For this exercise I calculated the maximum gap near the Fermi level, distance to the site's neighbours and change in volume per atom of 10 point defects in crystals that contain selenium with PBEsol, running the unnamed code, and collected the results in the table below.

```
crystal      crystal structure                                                                defect  max. gap near the Fermi level (eV)  mean distance to neighbours (Å)  change in volume (%)
PbSe                 rock salt                                            Gd-doped, cell of 32 atoms                                0.27                            2.930                -0.445
CdAg2SnSeS3                 Cm                                                              8.33% Cl                                0.33                            2.744                 1.301
Pb2SeS                  P4/mmm                                                                 25% I                                0.34                            3.184                 4.972
Zn3Cd3TeSe5               P3m1                                             I-doped, cell of 36 atoms                                0.34                            2.929                 3.061
Se3S                    P3_121                                            As-doped, cell of 36 atoms                                0.59                            2.476                -1.246
ZnIn2Se4                   I-4     Pb-doped, −1% biaxial strain in the (001) plane, cell of 35 atoms                                0.61                            2.794                 0.968
ZnCdSeS                   Pmm2  Al-doped, +0.75% biaxial strain in the (100) plane, cell of 32 atoms                                0.85                            2.368                 0.747
Zn3Ga2Se6                   R3                                             B-doped, cell of 33 atoms                                0.97                            2.108                -2.499
ZnSe               zinc blende                                            Cd-doped, cell of 54 atoms                                1.19                            2.588                 0.902
BaAl2Se2S2                Cccm                                            As-doped, cell of 28 atoms                                2.19                            2.449                 0.541
```

As a rule, where the maximum gap near the Fermi level is larger, the distance to the site's neighbours is smaller. Compare Cd-doped ZnSe with Al-doped ZnCdSeS: with maximum gap near the Fermi level values of 1.19 eV and 0.85 eV, the maximum gap near the Fermi level of Cd-doped ZnSe is larger. Its distance to the site's neighbours, however, is larger, at 2.588 Å against 2.368 Å. The largest distance to the site's neighbours in the table belongs to Pb2SeS with 25% I (3.184 Å), the smallest to B-doped Zn3Ga2Se6 (2.108 Å).